We computed the minimum direct gaps of 8 crystals of two elements with MS0 in VASP. The values are listed below. Before these calculations, the structures were relaxed with a different method, r2SCAN+rVV10. The column with the mean atomic mass contains no calculated values. These follow from the formula of each crystal.

| crystal | structure | mean atomic mass (u) | minimum direct gap (eV) |
|---|---|---|---|
| SnS2 | R-3m | 60.94 | 2.166 |
| ZrS2 | R-3m | 51.78 | 1.954 |
| SiGe3 | Imm2 | 61.49 | 0.609 |
| Se2C | Cmce | 56.65 | 2.296 |
| NiO2 | CdI2 type | 30.23 | 1.753 |
| HfS2 | R-3m | 80.87 | 2.150 |
| Se2C | Pa-3 | 56.65 | 2.717 |
| Se2C | Pbcn | 56.65 | 2.360 |

No clear trend links the minimum direct gap to the mean atomic mass in this table. Among the crystals in the table, Se2C (Pa-3) has the largest minimum direct gap (2.717 eV) and SiGe3 has the smallest minimum direct gap (0.609 eV).